Calculated maximum gap near the Fermi level and change in volume per atom for point defects in crystals that contain oxygen

This brief covers 11 point defects in crystals that contain oxygen. The maximum gap near the Fermi level and change in volume per atom in the table come from my PBE calculations in CP2K 2026.2.

```
crystal   crystal structure                                                              defect  max. gap near the Fermi level (eV)  change in volume (%)
HfO2                 Pca2_1                                                              25% Zr                                 4.1                 1.164
VBi2AsO8                I-4                                          Pb-doped, cell of 24 atoms                                 1.8                 0.342
Ca4P2O                 Fmmm  F-doped, +1.5% biaxial strain in the (110) plane, cell of 35 atoms                                 1.4                 0.311
Ba3Zr2O7             I4/mmm                                                            7.14% As                                 1.3                 6.327
HfTiO4                 Pmma                                                            12.5% Pd                                 1.3                 0.473
BaTiO3                 Amm2                       25% Ni, +1% biaxial strain in the (001) plane                                 1.3                −1.105
GeO2               P4_2/mnm                                          In-doped, cell of 24 atoms                                 0.8                 5.357
MgCd3O4               P-43m                                                             8.33% Y                                 0.4                 0.856
Mg3CdO4              P4/mmm    F-doped, −1% biaxial strain in the (001) plane, cell of 32 atoms                                 0.4                 2.829
Bi2SeO2              I4/mmm                                          Cl-doped, cell of 25 atoms                                 0.4                 0.709
W3MoO12                Amm2                                           F-doped, cell of 32 atoms                                 0.4                −0.863
```

Of all entries, Ba3Zr2O7 with 7.14% As shows the largest change in volume per atom, 6.327 %. At the other end is BaTiO3 with 25% Ni, with −1.105 %. Across this table, knowing the maximum gap near the Fermi level says little about the change in volume per atom.